The table below gives the density, lattice parameter a and formation energy of 11 crystals of space group Pm-3n that contain molybdenum, calculated with r2SCAN in the unnamed code. Do not confuse the mean atomic mass with the calculated values. It is taken from the formula.

```
crystal  density (g/cm³)   a (Å)  formation energy (eV/atom)  mean atomic mass (u)
PtMo3              12.95  4.9849                       -0.10                120.73
IrMo3              13.01  4.9666                       -0.09                120.02
OsMo3              12.94  4.9688                        0.01                119.52
Mo3Sn              10.22  5.0937                        0.05                101.64
AgMo3              10.41  5.0166                        0.43                 98.93
RhMo3              10.67  4.9544                        0.01                 97.69
Mo3Ge               9.96  4.9348                       -0.16                 90.12
GaMo3               9.85  4.9394                       -0.19                 89.39
NiMo3              10.05  4.8566                        0.06                 86.64
Mo3Si               9.00  4.8850                       -0.33                 78.98
AlMo3               8.64  4.9463                       -0.26                 78.71
```

If we sort the table by lattice parameter a, Mo3Sn comes out on top with 5.0937 Å and NiMo3 at the bottom with 4.8566 Å. On the whole, lattice parameter a and mean atomic mass move in the same direction here. Crystals with a larger lattice parameter a mostly show a higher mean atomic mass. The tendency does not hold everywhere. Take AgMo3 and IrMo3: AgMo3 has the larger lattice parameter a, 5.0166 Å against 4.9666 Å, but its mean atomic mass of 98.93 u is lower than the 120.02 u of IrMo3.